Calculated maximum shift of a host atom and density of states near the Fermi level of point defects in crystals that contain tellurium

I calculated the maximum shift of a host atom and density of states near the Fermi level for 13 point defects in crystals that contain tellurium with rev-vdW-DF2, using VASP 6.6.1, and list the results below.

```
crystal     crystal structure                                                defect  max. shift of a host atom (Å)  DOS within 0.4 eV of the Fermi level (states/eV per atom)
CrTe2                   P-3m1                          Cr vacancy, cell of 26 atoms                            0.1                                                       0.65
TaWTe4                  P-6m2                      W interstitial, cell of 25 atoms                            0.5                                                       0.54
NiTe2               CdI2 type                   Ni-on-Te antisite, cell of 27 atoms                            0.4                                                       0.53
VMoTe4                  P-6m2     V-on-Te antisite (next to 3 Mo), cell of 24 atoms                            0.1                                                       0.48
HfTaTe2S2                P3m1    Ta-on-Te antisite (next to 3 Ta), cell of 24 atoms                            0.3                                                       0.45
Mo2Te3Se               P2_1/m                          Se vacancy, cell of 23 atoms                            0.2                                                       0.44
NbWTe2S2                P-6m2                     Te interstitial, cell of 25 atoms                            1.2                                                       0.42
TiMoTe4                 P-6m2                          Ti vacancy, cell of 23 atoms                            0.0                                                       0.38
PtTeSe                   P3m1                   Se-on-Pt antisite, cell of 27 atoms                            0.4                                                       0.38
Hf2Te2SeS                P3m1                           S vacancy, cell of 23 atoms                            0.1                                                       0.37
NbWTe4                  P-6m2                          Nb vacancy, cell of 23 atoms                            0.1                                                       0.35
CrWTe4                  P-6m2                     Te interstitial, cell of 25 atoms                            1.8                                                       0.32
GaGe2SbTe5               P3m1  Te vacancy (next to 3 Ga and 3 Ge), cell of 35 atoms                            0.2                                                       0.30
```

At the top end of maximum shift of a host atom is the Te interstitial in CrWTe4 with 1.8 Å. At the bottom end is the Ti vacancy in TiMoTe4 with 0.0 Å. Sorting by maximum shift of a host atom does not bring the density of states near the Fermi level into any clear order.